This log entry collects the density of states near the Fermi level and degree of spin polarisation near the Fermi level of 9 crystals of space group P4/mmm that contain oxygen, calculated at the revPBE level in Quantum ESPRESSO 7.5. Structures were relaxed beforehand with PBEsol. The column for mean atomic mass is fixed by each formula and was not calculated.

```
crystal    DOS within 0.2 eV of the Fermi level (states/eV per atom)  mean atomic mass (u)  degree of spin polarisation (%)
Sr2MnFeO6                                                      0.207                  38.2                               27
Sr2VMnO6                                                       0.209                  37.7                               27
Sr2CrAgO4                                                      0.239                  49.9                               77
Sr2CrCuO4                                                      0.318                  44.3                               73
CsGaMo2O6                                                      0.334                  49.1                               25
CaFeO2                                                         0.449                  32.0                               58
BaSrRu2O6                                                      0.455                  52.3                                1
CdFeO2                                                         0.512                  50.1                               64
Sr2MnAlO6                                                      0.552                  35.3                               63
```

No clear relation between degree of spin polarisation near the Fermi level and mean atomic mass shows up in this table. Of all entries, Sr2CrAgO4 comes out with the highest degree of spin polarisation near the Fermi level (77 %) and BaSrRu2O6 with the lowest degree of spin polarisation near the Fermi level (1 %). With almost equal degree of spin polarisation near the Fermi level, 64 % for CdFeO2 and 63 % for Sr2MnAlO6, the two still end up far apart in mean atomic mass, at 50.1 u and 35.3 u.